### Calculated values of maximum atomic spin moment and gap between filled and empty levels: point defects in crystals that contain tin

Listed here are 8 point defects in crystals that contain tin together with their maximum atomic spin moment and gap between filled and empty levels, as calculated in ABINIT at the PBEsol level.

| crystal | crystal structure | defect | max. spin moment of an atom (μB) | gap between filled and empty levels (eV) |
|---|---|---|---|---|
| SnSO | P2_13 | Sc-doped, cell of 24 atoms | 0.1 | 0.0 |
| SiGe2SnO8 | C2 | Al-doped, cell of 24 atoms | 0.3 | 0.1 |
| Hf2SiSnO8 | I-4m2 | Y-doped, cell of 24 atoms | 0.1 | 0.0 |
| HfSi2SnO8 | I-4m2 | Bi-doped, cell of 36 atoms | 0.2 | 0.4 |
| HfSnO4 | Cmmm | 25% N, −0.8% biaxial strain in the (010) plane | 0.4 | 0.0 |
| TiSnO4 | Cmmm | V-doped, cell of 24 atoms | 0.9 | 0.2 |
| ZnCdSnO4 | Pmma | Zn vacancy, cell of 27 atoms | 0.4 | 0.0 |
| SnF2 | P4_12_12 | 25% In | 0.4 | 0.3 |

In this table there is no clear relation between the gap between filled and empty levels and the maximum atomic spin moment.